This table reports calculated density of states near the Fermi level, change in volume per atom, substitution energy and distance to the site's neighbours for 11 point defects in crystals that contain scandium. The calculations used PBEsol in the unnamed code.

```
crystal,crystal structure,defect,DOS within 0.4 eV of the Fermi level (states/eV per atom),change in volume (%),substitution energy (eV),mean distance to neighbours (Å)
Mg2Sc6O,Fm-3m,"Li-doped, cell of 36 atoms",1.2,-0.3,0.85,3.173
Sc6In2O,Fm-3m,"Pb-doped, cell of 36 atoms",1.0,0.2,0.15,3.157
ScInCu,P6_3/mmc,"Y-doped, cell of 36 atoms",0.7,1.3,0.03,3.098
ScTe,NiAs type,"Y-doped, +1% biaxial strain in the (0001) plane, cell of 36 atoms",0.7,0.7,-0.22,3.007
Sc4GaPt3,R-3m,"Si-doped, cell of 32 atoms",0.6,-0.3,0.05,3.003
MgSc,CsCl type,"Cu-doped, cell of 32 atoms",1.1,-1.9,-0.08,2.899
ScAgSn,P-62m,"Al-doped, cell of 27 atoms",0.3,-1.4,0.13,2.748
Sc2C,CdI2 type,"Si-doped, cell of 27 atoms",0.9,3.9,1.57,2.525
Sc3B5As8,Pm,"Se-doped, cell of 32 atoms",0.3,1.0,-0.55,2.335
ScN,rock salt,"Y-doped, cell of 54 atoms",0.0,1.1,1.01,2.309
ScTaC2,R-3m,"B-doped, cell of 28 atoms",0.2,0.8,1.14,2.302
```

- Across the table, distance to the site's neighbours and density of states near the Fermi level tend to increase together: crystals with a larger distance to the site's neighbours mostly have a higher density of states near the Fermi level.
- Y-doped ScInCu and Cu-doped MgSc depart from this tendency. Y-doped ScInCu has the larger distance to the site's neighbours (3.098 Å against 2.899 Å), yet its density of states near the Fermi level (0.7 states/eV per atom) is lower than that of Cu-doped MgSc (1.1 states/eV per atom).
- Among the entries, the highest density of states near the Fermi level belongs to Li-doped Mg2Sc6O, at 1.2 states/eV per atom, and the lowest to Y-doped ScN, at 0.0 states/eV per atom.

The energies given are for neutral defects, where atoms are exchanged with the pure elements.